Elastic constant C13, elastic constant C44 and minimum optical phonon frequency for a set of crystals of space group R3m that contain carbon

Here you will find 17 crystals of space group R3m that contain carbon with their elastic constant C13, elastic constant C44 and minimum optical phonon frequency, each value calculated using PET-MAD-S 1.6 as implemented in UPET 0.3.1.

```
crystal,C13 (GPa),C44 (GPa),min. optical phonon at Γ (cm⁻¹)
GePb5C2,25,1.03,12.31
SiSn3C,29,5.42,21.81
GePb5C4,42,24.08,23.57
Si3Ge4Pb2C,46,25.60,23.66
Si5Ge5Sn2C2,44,45.28,38.93
Hf2Si3C5,94,36.39,42.79
Ge9C,34,41.80,48.63
ZrTa4W3C8,196,192.17,50.73
Si4Ge5C,43,49.38,61.21
SrLi4TeC,5,14.86,63.27
ZrNb3WC5,190,199.42,75.15
SiSnC3,78,97.87,76.00
Hf4TiC2N3,129,180.87,78.12
Ti4MoC2N3,176,162.94,81.97
TiMoSiC,132,117.22,185.56
TiNbSiC,111,116.54,202.05
TiAlCN,119,167.53,203.24
```

Crystals with a higher elastic constant C44 tend to have a higher minimum optical phonon frequency as well, though the trend has exceptions. A case that breaks the pattern is Si5Ge5Sn2C2. Its elastic constant C44 of 45.28 GPa is higher than the 14.86 GPa of SrLi4TeC, and yet its minimum optical phonon frequency, at 38.93 cm⁻¹, is lower than the 63.27 cm⁻¹ of SrLi4TeC. The minimum optical phonon frequency spans a range from 12.31 cm⁻¹ for GePb5C2 up to 203.24 cm⁻¹ for TiAlCN, which mark the lowest and highest values in the set.